### Table: electron affinity, band gap and ionisation energy of films that contain strontium

Calculations with HSE06@PBE in GPAW gave the electron affinity, band gap and ionisation energy listed here. The table holds 13 films that contain strontium. The atomic positions and cells were first relaxed with PBEsol.

```
crystal           crystal structure                     film  electron affinity (eV)  band gap (eV)  ionisation energy (eV)
BaSrCl4(101)                 P4/mmm                   16.3 Å                     1.6           6.52                     8.1
SrCdF4(11-20)                  R-3m                    4.0 Å                     2.3           6.51                     8.8
Sr2ZrHfO6(100)                 I4/m                    8.6 Å                     1.8           5.27                     7.1
SrCO3(001)                     Pnma                   16.8 Å                     0.6           5.24                     5.9
SrHfO3(100)                  I4/mcm                    5.7 Å                     1.4           5.09                     6.5
BaSrI2F2(010)                P2_1/m                    6.8 Å                     1.3           4.95                     6.3
Sr2CN2Cl2(010)                 C2/m                    8.5 Å                     1.3           4.30                     5.6
SrSb2O6(10-11)                P-31m                    7.0 Å                     4.0           3.98                     8.0
SrMoSnO6(11-20)                P312                    5.3 Å                     4.9           3.47                     8.3
Sr2MgH5Br(10-10)                  –   9 Å, Br at the surface                     2.0           3.23                     5.2
SrSe(110)                 rock salt                   19.7 Å                     2.0           2.74                     4.7
BaSrSn2S4(010)                    –  12 Å, Sr at the surface                     2.0           2.37                     4.4
Sr3As4(010)                    Fdd2                   13.3 Å                     2.5           1.19                     3.7
```

The largest band gap in the table belongs to BaSrCl4(101). The smallest belongs to Sr3As4(010). Crystals with a higher ionisation energy mostly have a larger band gap as well. The tendency does not hold for SrMoSnO6(11-20) and SrCO3(001). The ionisation energy is 8.3 eV for SrMoSnO6(11-20) and 5.9 eV for SrCO3(001). The band gap is 3.47 eV for SrMoSnO6(11-20) and 5.24 eV for SrCO3(001), so smaller for SrMoSnO6(11-20).